Films that contain niobium: density of states near the Fermi level and work function

The table lists density of states near the Fermi level and work function for 15 films that contain niobium. All values were calculated with PBEsol in VASP 6.6.1. Structure relaxation was done in a separate step with PBE.

| crystal | crystal structure | film | DOS within 0.2 eV of the Fermi level (states/eV per atom) | work function (eV) |
|---|---|---|---|---|
| Nb3V2Cr(010) | – | 14 Å, Cr at the surface | 1.42 | 4.49 |
| Nb3CN2(010) | Immm | 6.6 Å | 0.61 | 3.38 |
| Ta2NbGe6(001) | C222 | 6.8 Å | 0.95 | 4.44 |
| NbV(010) | – | 14 Å, V at the surface | 1.45 | 4.56 |
| TaNbC2(11-20) | P-6m2 | 7.4 Å | 0.55 | 4.19 |
| Ti3Nb(100) | I4/mmm | 8.0 Å | 1.96 | 4.11 |
| NbVN2(11-20) | P3m1 | 7.8 Å | 0.56 | 3.96 |
| Ta3Nb(010) | Cmmm | 9.4 Å | 1.37 | 4.82 |
| TiNbSi2(100) | Immm | 3.6 Å | 1.15 | 3.68 |
| Ta2NbN3(10-10) | P-62c | 13.6 Å | 0.39 | 4.58 |
| Ti3Ta2NbC6(100) | C2/m | 9.3 Å | 0.43 | 4.07 |
| NbZn3(111) | Cu3Au type | 6.8 Å | 0.97 | 4.18 |
| TaNb3Mn2(0001) | – | 11 Å, Ta at the surface | 1.01 | 3.64 |
| NbAl2Ni(100) | I-4m2 | 5.7 Å | 0.76 | 4.27 |
| NbMo2N3(11-20) | – | 9 Å, Nb at the surface | 0.65 | 4.03 |

In this table, the density of states near the Fermi level and the work function show no clear relation. Of all crystals in the table, Ta3Nb(010) has the largest work function, with 4.82 eV. Nb3CN2(010) has the smallest, with 3.38 eV. The 3 crystals that contain carbon have a mean work function of 3.88 eV. The other crystals have a mean work function of 4.23 eV.